**Table of maximum zone-centre phonon frequency without LO shift and volume per atom for crystals that contain lutetium**

For 9 crystals that contain lutetium, the maximum zone-centre phonon frequency without LO shift and volume per atom below were calculated with PBE in the unnamed code.

| crystal | max. phonon at Γ, no LO shift (cm⁻¹) | volume per atom (Å³) |
|---|---|---|
| LuGa3O6 (Cm) | 752.1 | 12.735 |
| LaLu2BiO6 (P-3m1) | 566.8 | 16.286 |
| LaLuO3 (I4/mcm) | 740.9 | 14.880 |
| LuTaO4 (P-4m2) | 637.6 | 11.462 |
| LuTiSi (P4/nmm) | 302.1 | 19.534 |
| LuYAl2O6 (I-42m) | 771.8 | 10.206 |
| LuHf (WC type) | 112.3 | 25.103 |
| LaLuAl2O6 (R32) | 726.4 | 10.724 |
| LuGaIn2O6 (R3) | 593.8 | 12.585 |

The maximum zone-centre phonon frequency without LO shift ranges from 112.3 cm⁻¹ for LuHf to 771.8 cm⁻¹ for LuYAl2O6. The volume per atom tends to be smaller where the maximum zone-centre phonon frequency without LO shift is higher.

LuGa3O6 runs against this: its maximum zone-centre phonon frequency without LO shift is higher than that of LuTaO4 (752.1 cm⁻¹ against 637.6 cm⁻¹), but its volume per atom is larger (12.735 Å³ against 11.462 Å³). LaLuO3 and LuGaIn2O6 also deviate. The maximum zone-centre phonon frequency without LO shift of LaLuO3 is higher (740.9 cm⁻¹ against 593.8 cm⁻¹), but its volume per atom, 14.880 Å³, is larger than the 12.585 Å³ of LuGaIn2O6.